The band gap and ionisation energy listed here for 6 films with (110) faces are calculated values (PBE, GPAW). Relaxation of the structures had been done earlier, with PBEsol.

| crystal | crystal structure | film | band gap (eV) | ionisation energy (eV) |
|---|---|---|---|---|
| InAlN2(110) | I-42d | 5.0 Å | 0.7 | 4.99 |
| BeTe(110) | zinc blende | 7.9 Å | 1.8 | 5.30 |
| In2Se3(110) | Imm2 | 3.9 Å | 1.8 | 5.41 |
| C(110) | diamond | 7.5 Å, H-capped | 2.1 | 3.20 |
| CsI(110) | CsCl type | 15.9 Å | 3.5 | 4.92 |
| NaBr(110) | rock salt | 4.2 Å | 3.9 | 6.19 |

No pattern connecting ionisation energy and band gap emerges from this table.